Computed density, maximum zone-centre phonon frequency without LO shift, volume per atom and Fermi velocity of selected crystals of two elements

This table contains 6 crystals of two elements together with their density, maximum zone-centre phonon frequency without LO shift, volume per atom and Fermi velocity, each calculated with PBE+D4 as implemented in CP2K.

| crystal | structure | density (g/cm³) | max. phonon at Γ, no LO shift (cm⁻¹) | volume per atom (Å³) | mean Fermi velocity (×10⁵ m/s) |
|---|---|---|---|---|---|
| CuSe | P4_2/mmc | 5.7 | 254 | 20.8 | 7.388 |
| ZnAu | CsCl type | 14.0 | 158 | 15.5 | 15.180 |
| AgSe3 | P4/mmm | 6.6 | 211 | 21.6 | 10.797 |
| CuO | P4_2/mmc | 6.0 | 536 | 11.1 | 3.041 |
| CuS | P4_2/mmc | 4.5 | 353 | 17.8 | 6.275 |
| BaHg | CsCl type | 7.9 | 73 | 35.6 | 6.711 |

The highest Fermi velocity in the table is found for ZnAu, with 15.180 ×10⁵ m/s. The lowest Fermi velocity is that of CuO, with 3.041 ×10⁵ m/s. A higher maximum zone-centre phonon frequency without LO shift is mostly accompanied by a lower Fermi velocity in this table. Although the maximum zone-centre phonon frequency without LO shift of AgSe3 (211 cm⁻¹) is higher than that of BaHg (73 cm⁻¹), the Fermi velocity of AgSe3 (10.797 ×10⁵ m/s) is higher than that of BaHg (6.711 ×10⁵ m/s).